For each of 11 crystals that contain iron, the table gives Debye temperature and mean nearest-neighbour distance. These are PET-OMat-S results obtained with UPET.

```
crystal,elastic Debye temperature (K),mean nearest-neighbour distance (Å)
Li2MnFeO4 (P2),601,2.011
Fe4Co2SiGe (Pmn2_1),499,2.427
AlFeBi2O6 (R-3),429,2.045
AlFe2Sn (P-3m1),400,2.517
Fe2Ni3Pt3 (P4mm),357,2.553
FeNiPtW (P4mm),355,2.607
NaFeBi2O6 (R3),354,2.125
Fe2Co7Pt (P3m1),336,2.474
InFeMo (I4mm),336,2.604
Mn2FeCuSb2 (R3m),297,2.542
DyFePt4 (P-6m2),238,2.722
```

As a tendency, Debye temperature is lower in crystals whose mean nearest-neighbour distance is larger. One exception: AlFe2Sn, with mean nearest-neighbour distance 2.517 Å, has a Debye temperature of 400 K, while NaFeBi2O6, with mean nearest-neighbour distance 2.125 Å, has 354 K. So AlFe2Sn has the larger mean nearest-neighbour distance but its Debye temperature is higher. Fe2Ni3Pt3 and Fe2Co7Pt form another exception: Fe2Ni3Pt3 has the larger mean nearest-neighbour distance (2.553 Å against 2.474 Å), yet its Debye temperature is higher (357 K against 336 K).